Mean nearest-neighbour distance and minimum optical phonon frequency of 9 crystals of space group I-4m2, from optB88-vdW calculations in SIESTA.

```
crystal,mean nearest-neighbour distance (Å),min. optical phonon at Γ (cm⁻¹)
Mg3Se2S,2.5450,73.7
AlGa2SbAs2,2.5478,57.0
Mg5TeSe2S2,2.5706,48.7
Al3Sb2As,2.6206,64.6
Cd3Se2S,2.6286,37.6
Al3BiSb2,2.7310,48.0
ZnSn,2.8533,-46.1
GaSn,2.9239,34.2
SnPb,3.1987,28.0
```

Crystals with a larger mean nearest-neighbour distance mostly have a lower minimum optical phonon frequency. For Al3Sb2As the mean nearest-neighbour distance is larger than for AlGa2SbAs2 (2.6206 Å, 2.5478 Å), but the minimum optical phonon frequency is higher (64.6 cm⁻¹, 57.0 cm⁻¹).

Minimum optical phonon frequency is highest for Mg3Se2S (73.7 cm⁻¹) and lowest for ZnSn (-46.1 cm⁻¹). 3 crystals contain tin. Their mean minimum optical phonon frequency is 5.4 cm⁻¹, that of the others 54.9 cm⁻¹. The phonon frequencies include negative values. These mark imaginary modes, so the structure is not stable in this form.